Computed net spin moment per atom outside the frozen 4f shells and lattice parameter a of crystals of space group P4_2/mnm that contain iron

The table lists the net spin moment per atom outside the frozen 4f shells and lattice parameter a of 12 crystals of space group P4_2/mnm that contain iron, calculated with PBE in VASP 6.6.1. We obtain the mean atomic mass from the formula, not from the calculations.

| crystal | net moment per atom, without frozen 4f (μB) | mean atomic mass (u) | a (Å) |
|---|---|---|---|
| TbAl2Fe4 | 0.90 | 62.3 | 7.154 |
| HoFe4P2 | 0.48 | 64.3 | 7.006 |
| TmFe4P2 | 0.49 | 64.9 | 6.981 |
| PrFe4As2 | 1.28 | 73.4 | 7.573 |
| DyFe4Ge2 | 0.58 | 75.9 | 7.223 |
| TbFe4As2 | 1.05 | 76.0 | 7.265 |
| HoFe4Ge2 | 0.57 | 76.2 | 7.203 |
| TmFe4Ge2 | 0.57 | 76.8 | 7.165 |
| TmFe4As2 | 1.00 | 77.5 | 7.188 |
| Er2FeB2 | 0.00 | 82.4 | 5.645 |
| PrFe4Sb2 | 1.29 | 86.8 | 7.910 |
| ErZrZnFe2 | 0.56 | 87.1 | 6.758 |

- Crystals with a larger net spin moment per atom outside the frozen 4f shells mostly have a larger lattice parameter a as well.
- TbAl2Fe4 breaks the pattern relative to HoFe4Ge2. Its net spin moment per atom outside the frozen 4f shells is larger (0.90 μB against 0.57 μB), and still its lattice parameter a is smaller (7.154 Å against 7.203 Å).
- The mean net spin moment per atom outside the frozen 4f shells is 1.11 μB for the 3 crystals that contain arsenic and 0.60 μB for all others.